**Calculated mean nearest-neighbour distance, minimum direct gap and effective hole mass of crystals of four elements**

We calculated the mean nearest-neighbour distance, minimum direct gap and effective hole mass of 14 crystals of four elements. The method was SCAN+rVV10, and the program was VASP 6.6.1. The results are in the table.

| crystal | structure | mean nearest-neighbour distance (Å) | minimum direct gap (eV) | hole mass (mₑ) |
|---|---|---|---|---|
| Ga4SbAs2P | P-42m | 2.440 | 0.36 | 0.084 |
| CdAg2SiTe4 | I-42m | 2.625 | 0.49 | 0.157 |
| Cd2HgSeS2 | Imm2 | 2.552 | 0.54 | 0.178 |
| AlGaTlP3 | P3m1 | 2.390 | 0.84 | 0.186 |
| AlGaIn4N6 | P3m1 | 2.027 | 0.54 | 0.218 |
| InB4Sb4P | I-4 | 2.192 | 1.32 | 0.229 |
| AlGaInP3 | P3m1 | 2.384 | 1.46 | 0.266 |
| LaTaSn2O6 | Fm-3m | 2.218 | 1.50 | 0.465 |
| Al3CuAs2Se2 | P-4m2 | 2.421 | 1.33 | 0.465 |
| Al3CuAs2S2 | P-4m2 | 2.349 | 1.61 | 0.555 |
| Al3CuP2Se2 | P-4m2 | 2.373 | 1.18 | 0.640 |
| CuAu2PS4 | I-4 | 2.200 | 0.72 | 0.688 |
| Al3CuP2S2 | P-4m2 | 2.312 | 1.50 | 0.785 |
| Li2CuPS4 | I-4 | 2.173 | 2.47 | 1.336 |

We saw a tendency in the table. Where the minimum direct gap was larger, the effective hole mass was mostly larger too. AlGaInP3 went against this. Its minimum direct gap was larger than that of CuAu2PS4 (1.46 eV against 0.72 eV). Yet its effective hole mass was smaller: 0.266 mₑ against 0.688 mₑ.

The largest minimum direct gap belonged to Li2CuPS4. It came to 2.47 eV. The smallest belonged to Ga4SbAs2P, at 0.36 eV. The 6 crystals that contain copper had a mean minimum direct gap of 1.47 eV. The others averaged 0.88 eV.